For 14 crystals of four elements we calculated volume per atom and density with PET-OMat-S, using UPET, and collected the results in the table. The mean atomic mass is not a result of the calculations. It follows directly from the formula.

| crystal | structure | volume per atom (Å³) | mean atomic mass (u) | density (g/cm³) |
|---|---|---|---|---|
| SmGd2AlN | P4/mmm | 23.04 | 101.17 | 7.3 |
| Ti3TaNb2C6 | P2/m | 10.81 | 48.54 | 7.5 |
| Ga2In4As5P | C2 | 27.10 | 83.69 | 5.1 |
| Fe14CoNiN4 | I4/mmm | 10.85 | 47.77 | 7.3 |
| Cu6TeSCl2 | C2 | 18.43 | 61.18 | 5.5 |
| FeSbO2F2 | C2/c | 13.92 | 41.27 | 4.9 |
| CsNbWO6 | Imma | 16.39 | 56.18 | 5.7 |
| NbWMoC3 | P3m1 | 10.89 | 68.12 | 10.4 |
| Al2InB3Sb6 | Cm | 24.97 | 77.65 | 5.2 |
| CaMoSnO6 | P312 | 13.80 | 38.97 | 4.7 |
| Mg14MnCuO16 | P4/mmm | 9.78 | 22.34 | 3.8 |
| VPb2SbO6 | P4/mmm | 13.33 | 68.31 | 8.5 |
| WMoSi3Ge | P4mm | 14.05 | 72.78 | 8.6 |
| TaCu3Te2S2 | Cmm2 | 23.90 | 86.36 | 6.0 |

There is a tendency for the mean atomic mass to be higher in crystals whose volume per atom is larger. The tendency does not hold for FeSbO2F2 and NbWMoC3. The volume per atom of FeSbO2F2 is larger, at 13.92 Å³ against 10.89 Å³, but its mean atomic mass is lower: 41.27 u against 68.12 u. Likewise, CsNbWO6 has a larger volume per atom than VPb2SbO6 (16.39 Å³ and 13.33 Å³), but the mean atomic mass of CsNbWO6 is lower, at 56.18 u for CsNbWO6 against 68.31 u for VPb2SbO6. The volume per atom hardly differs between CaMoSnO6 and WMoSi3Ge, at 13.80 Å³ and 14.05 Å³, while the mean atomic mass is 38.97 u for CaMoSnO6 and 72.78 u for WMoSi3Ge. Of all entries, Ga2In4As5P has the largest volume per atom (27.10 Å³) and Mg14MnCuO16 the smallest volume per atom (9.78 Å³).